**Formation energy, effective hole mass and band gap for crystals that contain thallium**

We calculated the formation energy, effective hole mass and band gap of 12 crystals that contain thallium with PBEsol, using VASP 6.6.1. The values are collected below.

```json
[
  {"crystal": "CaGaTlN2 (Cm)", "formation energy (eV/atom)": -0.299, "hole mass (mₑ)": 0.43, "band gap (eV)": 0.6},
  {"crystal": "TaTl3O4 (I-43m)", "formation energy (eV/atom)": -1.536, "hole mass (mₑ)": 1.41, "band gap (eV)": 2.4},
  {"crystal": "ScTlSe2 (R-3m)", "formation energy (eV/atom)": -1.244, "hole mass (mₑ)": 0.21, "band gap (eV)": 0.3},
  {"crystal": "TlHClF (Ima2)", "formation energy (eV/atom)": -1.285, "hole mass (mₑ)": 0.96, "band gap (eV)": 2.7},
  {"crystal": "AlGaTlP3 (Imm2)", "formation energy (eV/atom)": -0.228, "hole mass (mₑ)": 0.17, "band gap (eV)": 0.8},
  {"crystal": "InTlS2 (I4/mcm)", "formation energy (eV/atom)": -0.514, "hole mass (mₑ)": 0.50, "band gap (eV)": 0.7},
  {"crystal": "Tl2SnPbI6 (P4/mmm)", "formation energy (eV/atom)": -0.600, "hole mass (mₑ)": 0.04, "band gap (eV)": 0.4},
  {"crystal": "NaTlCl3 (Fm-3m)", "formation energy (eV/atom)": -1.045, "hole mass (mₑ)": 0.52, "band gap (eV)": 0.6},
  {"crystal": "TlBiCl4 (Cmmm)", "formation energy (eV/atom)": -0.989, "hole mass (mₑ)": 0.62, "band gap (eV)": 1.5},
  {"crystal": "Y2Tl2S3O (Pm)", "formation energy (eV/atom)": -1.746, "hole mass (mₑ)": 0.41, "band gap (eV)": 1.2},
  {"crystal": "Rb2Tl2BrCl5 (I4mm)", "formation energy (eV/atom)": -1.284, "hole mass (mₑ)": 0.56, "band gap (eV)": 0.7},
  {"crystal": "Tl2SnSe3 (P-1)", "formation energy (eV/atom)": -0.338, "hole mass (mₑ)": 0.35, "band gap (eV)": 0.6}
]
```

The effective hole mass mostly follows the band gap. A crystal whose band gap is larger usually also has a larger effective hole mass. An exception appears with AlGaTlP3, whose band gap of 0.8 eV exceeds that of CaGaTlN2 (0.6 eV). Its effective hole mass, 0.17 mₑ, is nevertheless smaller than that of CaGaTlN2, 0.43 mₑ.